# Data for titanium vacancies: defect formation energy, outward shift of the neighbours and maximum shift of a host atom

The table below lists the defect formation energy, outward shift of the neighbours and maximum shift of a host atom of 11 titanium vacancies, as I calculated them with PBEsol in VASP 6.6.1.

| crystal | crystal structure | defect | defect formation energy (eV) | mean outward shift of neighbours (Å) | max. shift of a host atom (Å) |
|---|---|---|---|---|---|
| HfTi2 | P-3m1 | Ti vacancy (next to 3 Hf and 9 Ti), cell of 23 atoms | 2.107 | 0.0 | 0.1 |
| TiAl3 | C2/m | Ti vacancy, cell of 23 atoms | 2.243 | 0.0 | 0.0 |
| TiNiSi4 | R-3m | Ti vacancy, cell of 23 atoms | 2.702 | −0.1 | 0.1 |
| TiAlNi2 | Heusler | Ti vacancy, cell of 31 atoms | 2.861 | 0.0 | 0.0 |
| HfTi5N6 | P-3m1 | Ti vacancy (site 3 of 3), cell of 47 atoms | 3.685 | 0.1 | 0.1 |
| Ti3NbC2 | Imm2 | Ti vacancy (site 1 of 3), cell of 23 atoms | 4.502 | 0.0 | 0.1 |
| TiMnO3 | R3c | Ti vacancy, cell of 39 atoms | 5.339 | 0.2 | 0.4 |
| Ba2SrTi3O9 | P4mm | Ti vacancy (site 3 of 3), cell of 29 atoms | 14.526 | 0.1 | 0.3 |
| TiO2 | I4_1/amd | Ti vacancy, +2.4% biaxial strain in the (001) plane, cell of 23 atoms | 14.820 | 0.0 | 1.4 |
| CdTiO3 | Imma | Ti vacancy, cell of 39 atoms | 15.080 | 0.1 | 0.4 |
| ZrTi3O8 | Cm | Ti vacancy (site 3 of 3), cell of 35 atoms | 15.731 | 0.1 | 0.6 |

As a rule, the maximum shift of a host atom and the defect formation energy rise together in this table, though not in every case. The tendency does not hold for the Ti vacancy in HfTi2 and the Ti vacancy in TiAlNi2. The maximum shift of a host atom of the Ti vacancy in HfTi2 is larger (0.1 Å against 0.0 Å), but its defect formation energy (2.107 eV) is lower than that of the Ti vacancy in TiAlNi2 (2.861 eV). No crystal here has a defect formation energy above that of the Ti vacancy in ZrTi3O8 (15.731 eV) or below that of the Ti vacancy in HfTi2 (2.107 eV). I consider only neutral defects, with energies given for atoms exchanged with the pure elements.